The table below lists the band gap, electron affinity and ionisation energy of 11 films with (11-20) faces, all calculated with r2SCAN+rVV10 in VASP 6.6.1. These calculations start from structures previously relaxed with PBEsol.

```
crystal                crystal structure                    film  band gap (eV)  electron affinity (eV)  ionisation energy (eV)
Li2Ga2SeS3(11-20)                      –  8 Å, Se at the surface            2.4                   3.890                    6.29
KCaCO3F(11-20)                         –   8 Å, O at the surface            4.6                   1.515                    6.08
Zn2SeS(11-20)                        R3m                   5.8 Å            2.5                   3.562                    6.07
GaBiO3(11-20)                        R3c                   5.5 Å            2.8                   2.584                    5.37
K3Ca3Se2C3O7F3(11-20)                  –  8 Å, Se at the surface            3.3                   2.043                    5.31
In2SbP(11-20)                       P3m1                   8.7 Å            1.4                   3.795                    5.17
Ga2AsN(11-20)                          –  7 Å, As at the surface            0.8                   4.339                    5.16
HgTe(11-20)                     wurtzite                  11.5 Å            0.9                   4.287                    5.15
Al2CO(11-20)                       P-6m2                   5.2 Å            2.1                   2.901                    5.02
SnPbTeS(11-20)                       R3m                   4.3 Å            1.4                   3.415                    4.84
Si6SnC(11-20)                        R3m                   3.7 Å            0.2                   4.610                    4.82
```

The electron affinity is largest for Si6SnC(11-20) (4.610 eV) and smallest for KCaCO3F(11-20) (1.515 eV). On the whole, the band gap is smaller in crystals whose electron affinity is larger, although not in every case. Compare Li2Ga2SeS3(11-20) with SnPbTeS(11-20). Although Li2Ga2SeS3(11-20) has the larger electron affinity (3.890 eV versus 3.415 eV), its band gap of 2.4 eV is larger than that of SnPbTeS(11-20), which is 1.4 eV. For the 4 crystals that contain oxygen, the electron affinity averages 2.261 eV. The other crystals in the table average 3.985 eV.